For 13 point defects in crystals that contain barium, the table gives the change in volume per atom and distance to the site's neighbours as calculated with PBEsol. The calculations were run in VASP 6.6.1.

```
crystal,crystal structure,defect,change in volume (%),mean distance to neighbours (Å)
BaMg2P2,P-3m1,25% Rb,0.825,3.31
Ba2ScNbO6,Fm-3m,16.7% Cl,10.734,2.49
Ba2TaFeO6,P4/mmm,8.33% N,-2.167,1.91
Ba3SeS2,P-6m2,8.33% La,-2.399,3.01
BaSnO2,P4mm,12.5% In,2.365,2.24
BaMg2Bi2,P-3m1,8.33% Sn,-0.340,2.88
BaO2,I4/mmm,10% F,2.150,2.18
Ba3Zr2O7,I4/mmm,7.14% Cl,3.635,2.52
Ba2NbFeO6,Fm-3m,"Sn-doped, cell of 40 atoms",-0.289,2.09
Ba2TiPbO6,P4mm,"Al-doped, cell of 40 atoms",-0.470,1.89
Ba3In2O6,I4/mmm,8.33% F,0.804,2.33
BaAl4,I4/mmm,"Si-doped, −1.5% biaxial strain in the (001) plane, cell of 25 atoms",-0.982,2.61
BaPt,NiAs type,12.5% Al,3.125,2.46
```

In this table, the distance to the site's neighbours and the change in volume per atom show no clear relation to each other. The distance to the site's neighbours ranges from 1.89 Å for Al-doped Ba2TiPbO6 to 3.31 Å for BaMg2P2 with 25% Rb.